The table below lists 7 point defects in crystals that contain oxygen with their maximum shift of a host atom, gap between filled and empty levels and defect formation energy. All of these values come from PBEsol calculations run in the unnamed code.

| crystal | crystal structure | defect | max. shift of a host atom (Å) | gap between filled and empty levels (eV) | defect formation energy (eV) |
|---|---|---|---|---|---|
| Li3Al2GaO6 | C2/m | Li vacancy (site 1 of 2), cell of 47 atoms | 0.100 | 0.000 | 5.0 |
| GaCuO2 | Pna2_1 | Ga vacancy, cell of 31 atoms | 1.177 | 0.000 | 3.1 |
| ZrHf3O8 | Pmm2 | H interstitial, cell of 25 atoms | 0.507 | 0.000 | 2.7 |
| ZnWO4 | P2/c | W interstitial, cell of 25 atoms | 2.514 | 0.023 | 3.6 |
| SnSiO4 | Pc | O interstitial, cell of 25 atoms | 0.768 | 2.036 | 1.2 |
| Ga3PO7 | R3m | O interstitial, cell of 34 atoms | 0.674 | 2.278 | 2.1 |
| Si2N2O | Cmc2_1 | O interstitial, cell of 31 atoms | 0.661 | 4.437 | 1.3 |

The defect formation energy is highest for the Li vacancy in Li3Al2GaO6 (5.0 eV) and lowest for the O interstitial in SnSiO4 (1.2 eV). In general, a larger gap between filled and empty levels comes with a lower defect formation energy in this table, with some exceptions. The W interstitial in ZnWO4 and the H interstitial in ZrHf3O8 go against the trend. The W interstitial in ZnWO4 has the larger gap between filled and empty levels of the two (0.023 eV versus 0.000 eV), but its defect formation energy of 3.6 eV is higher than the 2.7 eV we get for the H interstitial in ZrHf3O8. A quick split helps here: the 3 crystals that contain gallium come to 3.4 eV in mean defect formation energy, the others to 2.2 eV. These defect energies are for neutral defects, with atoms exchanged with the pure elements.